Here are 17 crystals that contain indium. Their shear modulus, elastic constant C12 and transverse speed of sound were calculated with PET-MAD-S 1.6 in UPET 0.3.1.

| crystal | shear modulus (GPa) | C12 (GPa) | transverse speed of sound (km/s) |
|---|---|---|---|
| BaIn3 (Cu3Au type) | 19.26 | 21 | 1.730 |
| AlGa2InSb4 (R3m) | 25.34 | 29 | 2.204 |
| AlIn5P6 (P-4m2) | 32.48 | 30 | 2.719 |
| AlInP2 (P-4m2) | 36.91 | 31 | 3.166 |
| AlInSbAs (R3m) | 24.96 | 36 | 2.265 |
| GaIn6As7 (R3m) | 25.65 | 39 | 2.158 |
| Sc3InC (Pm-3m) | 81.64 | 40 | 4.193 |
| Al2InAs3 (P3m1) | 33.74 | 41 | 2.766 |
| Ga4InAs4N (R3m) | 41.79 | 42 | 2.748 |
| AlGaIn4As6 (P3m1) | 29.57 | 44 | 2.376 |
| ScInN2 (P-4m2) | 49.24 | 61 | 3.090 |
| ZnAlInS4 (R3m) | 24.93 | 68 | 2.530 |
| InAg7 (Fm-3m) | 25.31 | 69 | 1.587 |
| Sc2InN3 (P4/mmm) | 134.42 | 71 | 4.810 |
| Al3In (I4/mmm) | 13.44 | 73 | 1.737 |
| GaInS3 (P6_3/mmc) | 28.85 | 82 | 2.560 |
| InPd5 (R32) | 39.72 | 131 | 1.864 |

At 4.810 km/s, the transverse speed of sound of Sc2InN3 is the highest here. The transverse speed of sound of InAg7, 1.587 km/s, is the lowest. A higher shear modulus usually goes with a higher transverse speed of sound. InPd5 and ZnAlInS4 go against this: InPd5 has the higher shear modulus (39.72 GPa vs 24.93 GPa), yet its transverse speed of sound is lower (1.864 km/s vs 2.530 km/s). For the 3 entries that contain scandium, the transverse speed of sound averages 4.031 km/s. The remaining ones average 2.315 km/s.